Crystals of two elements compared by band gaps

Calculations with GLLB-SC, run in GPAW, supplied the band gaps of the 7 crystals of two elements collected in the table below. Before these calculations, the crystal structures had been relaxed with a different method, r2SCAN. The mean atomic mass does not come from the calculations at all but simply from the composition in the formula.

<table>
<tr><th>crystal</th><th>structure</th><th>band gap (eV)</th><th>mean atomic mass (u)</th></tr>
<tr><td>Al2Se3</td><td>I4_1md</td><td>4.5</td><td>58.2</td></tr>
<tr><td>CaC2</td><td>C2/c</td><td>4.1</td><td>21.4</td></tr>
<tr><td>Y2O3</td><td>P-3m1</td><td>7.5</td><td>45.2</td></tr>
<tr><td>MgH2</td><td>rutile</td><td>7.2</td><td>8.8</td></tr>
<tr><td>Ga2Se3</td><td>I4_1md</td><td>3.1</td><td>75.3</td></tr>
<tr><td>Ba2Si</td><td>antifluorite</td><td>0.6</td><td>100.9</td></tr>
<tr><td>Sn3N4</td><td>P6_3/m</td><td>1.3</td><td>58.9</td></tr>
</table>

The largest band gap in the table belongs to Y2O3, at 7.5 eV, while Ba2Si sits at the other end with 0.6 eV. There is a general trend linking the two properties. Crystals whose mean atomic mass is higher mostly have a band gap that is smaller. The comparison between Al2Se3 and CaC2 breaks the pattern. The mean atomic mass is 58.2 u for Al2Se3 and 21.4 u for CaC2, but the band gap of Al2Se3, 4.5 eV, is larger than the 4.1 eV found for CaC2.